### Work function and energy above the bulk of sheets that contain iron

The table below lists the work function and energy above the bulk of 10 sheets that contain iron, all calculated with rVV10 in the unnamed plane-wave code.

| crystal | form | work function (eV) | energy above the bulk (J/m²) |
|---|---|---|---|
| MnFeH4O4 | single layer | 2.0 | 0.600 |
| FeS | single layer | 4.9 | 0.469 |
| MnFeP2Te6 | single layer | 4.7 | 0.441 |
| TiFeI6 | 2 layers | 5.3 | 0.343 |
| FeClO | 3 layers | 6.6 | 0.320 |
| FeI2 | 3 layers | 5.2 | 0.313 |
| FeBr2 | 4 layers | 5.4 | 0.305 |
| FeNiI4 | single layer | 5.3 | 0.301 |
| CdFeBr4 | 2 layers | 5.6 | 0.281 |
| MnFeCl4 | 2 layers | 5.8 | 0.272 |

The energy above the bulk is highest for MnFeH4O4, at 0.600 J/m², and lowest for MnFeCl4, at 0.272 J/m². Crystals with a higher energy above the bulk tend to have a smaller work function, though the trend is not strict. This does not hold for FeClO and FeNiI4: the energy above the bulk of FeClO is higher (0.320 J/m² compared with 0.301 J/m²), but its work function is larger, 6.6 eV against 5.3 eV.